# Crystals of space group R3 that contain oxygen, calculated lattice parameter c and effective hole mass

The table lists the lattice parameter c and effective hole mass of 13 crystals of space group R3 that contain oxygen, calculated with AM05 in SIESTA.

```
crystal       c (Å)  hole mass (mₑ)
LaY2ScO6    14.5303             1.9
Li2BiSbO6   14.5088             3.5
ZnCdSn2O6   14.4095             2.4
Li2MoSnO6   14.2783             1.9
Li2TiMoO6   14.2200             2.0
Li2VBiO6    14.1577             1.4
AlGaIn2O6   14.0885             1.9
Li2TaNbO6   13.7923             2.0
NaLiTaNbO6  13.7766             2.7
NaLiTa2O6   13.7283             2.5
Mg2GeSnO6   13.7186             2.0
ScGa3O6     13.6908             1.9
Cd2GeSnO6   13.5161             2.1
```

Of the crystals listed, LaY2ScO6 has the largest lattice parameter c (14.5303 Å) and Cd2GeSnO6 the smallest lattice parameter c (13.5161 Å). In these data, the effective hole mass gives no clear indication of the lattice parameter c. Crystals that contain tantalum, 3 in number, average a lattice parameter c of 13.7657 Å. The rest average 14.1119 Å.

Some of these crystals exist only on paper, and calculations of this type do not tell whether all of them can be made.